# Band gap, mean nearest-neighbour distance and density in a set of crystals that contain oxygen

The table below lists the band gap, mean nearest-neighbour distance and density of 7 crystals that contain oxygen, calculated with HISS in the unnamed code. Mean atomic masses are also listed. They follow from the formula of each crystal rather than from the calculations.

```
crystal,structure,mean atomic mass (u),band gap (eV),mean nearest-neighbour distance (Å),density (g/cm³)
Ba6AlGaO10,I-42m,60.04,0.0,2.19,5.94
AlGaAu2O4,R-3m,69.33,2.1,1.98,10.07
SrRu2O6,P-31m,42.86,0.0,1.97,5.35
IrRuO4,I4_1md,59.55,0.0,1.91,9.67
TiZnO3,R3c,32.25,5.4,1.88,5.32
WO3,P4/ncc,57.96,2.7,1.80,7.12
ScVO4,I4_1/amd,26.65,5.1,1.76,3.84
```

The mean nearest-neighbour distance ranges from 1.76 Å for ScVO4 to 2.19 Å for Ba6AlGaO10. The data suggest that mean atomic mass and mean nearest-neighbour distance are linked, in the sense that a larger mean nearest-neighbour distance is mostly found together with a higher mean atomic mass. Against this tendency, AlGaAu2O4 has a higher mean atomic mass than Ba6AlGaO10 (69.33 u and 60.04 u) but a smaller mean nearest-neighbour distance (1.98 Å and 2.19 Å).